## Net spin moment per atom and density of states near the Fermi level of crystals of three elements

The table lists the net spin moment per atom and density of states near the Fermi level of 15 crystals of three elements, calculated with revPBE in SIESTA. We take the crystal structures from an earlier relaxation with PBEsol. The formula alone fixes the mean atomic mass, so it is not a calculated result.

| crystal | mean atomic mass (u) | net moment per atom (μB) | DOS within 0.2 eV of the Fermi level (states/eV per atom) |
|---|---|---|---|
| TiMnN2 (P6_3/mmc) | 32.70 | 0.599 | 0.713 |
| SrTi3O6 (R32) | 32.72 | 0.195 | 0.483 |
| Mn2Fe5Ni (Amm2) | 55.97 | 1.792 | 1.459 |
| Mn2Fe5Co (Amm2) | 56.00 | 1.929 | 1.036 |
| MnFe3Co2 (P-3m1) | 56.72 | 2.124 | 0.862 |
| Fe3Co4Ni (Amm2) | 57.74 | 1.807 | 0.913 |
| BiFeO3 (cubic perovskite) | 62.56 | 0.576 | 0.489 |
| CoPdSi (Amm2) | 64.48 | 0.228 | 0.724 |
| CoCu3Ag (Imm2) | 71.49 | 0.324 | 0.840 |
| MnNi2Sn (Heusler) | 72.76 | 1.019 | 0.604 |
| Mn2Fe5Pt (Amm2) | 73.02 | 2.055 | 1.058 |
| CoNiRu2 (R-3m) | 79.94 | 0.248 | 1.275 |
| Co3Ag3Sn2 (P4mm) | 92.23 | 0.504 | 1.115 |
| MnIrSb (half-Heusler) | 122.97 | 1.023 | 0.480 |
| NiReBi (half-Heusler) | 151.29 | 0.975 | 1.060 |

MnFe3Co2 has the largest net spin moment per atom in the table, 2.124 μB, and SrTi3O6 the smallest, 0.195 μB. Knowing the density of states near the Fermi level tells us little about the net spin moment per atom here.